**Table of electron affinity and ionisation energy for single layers**

The table below lists the electron affinity and ionisation energy of 11 single layers, calculated with PBE in CP2K. Prior to these calculations, the geometries were relaxed using another method, PBE+D3(BJ).

<table>
<tr><th>crystal</th><th>electron affinity (eV)</th><th>ionisation energy (eV)</th></tr>
<tr><td>PtO2</td><td>5.3</td><td>6.9</td></tr>
<tr><td>Re3S4Cl</td><td>5.1</td><td>6.7</td></tr>
<tr><td>HfS2</td><td>5.2</td><td>6.6</td></tr>
<tr><td>Ta2Se5</td><td>5.3</td><td>6.1</td></tr>
<tr><td>PtSeS</td><td>4.2</td><td>5.7</td></tr>
<tr><td>PtSe2</td><td>4.2</td><td>5.6</td></tr>
<tr><td>Sb2S3</td><td>4.4</td><td>5.6</td></tr>
<tr><td>Pt2SnSe6</td><td>4.3</td><td>5.4</td></tr>
<tr><td>MoSe2</td><td>3.7</td><td>5.3</td></tr>
<tr><td>HfIN</td><td>4.0</td><td>5.0</td></tr>
<tr><td>WTeS</td><td>3.3</td><td>4.7</td></tr>
</table>

In terms of ionisation energy, PtO2 comes out on top with 6.9 eV, and WTeS at the bottom with 4.7 eV. Ionisation energy and electron affinity follow each other loosely: the crystals with a higher ionisation energy are mostly those with a larger electron affinity. An exception is found for Re3S4Cl and Ta2Se5: Re3S4Cl has the higher ionisation energy of the two (6.7 eV against 6.1 eV), yet its electron affinity is smaller (5.1 eV against 5.3 eV).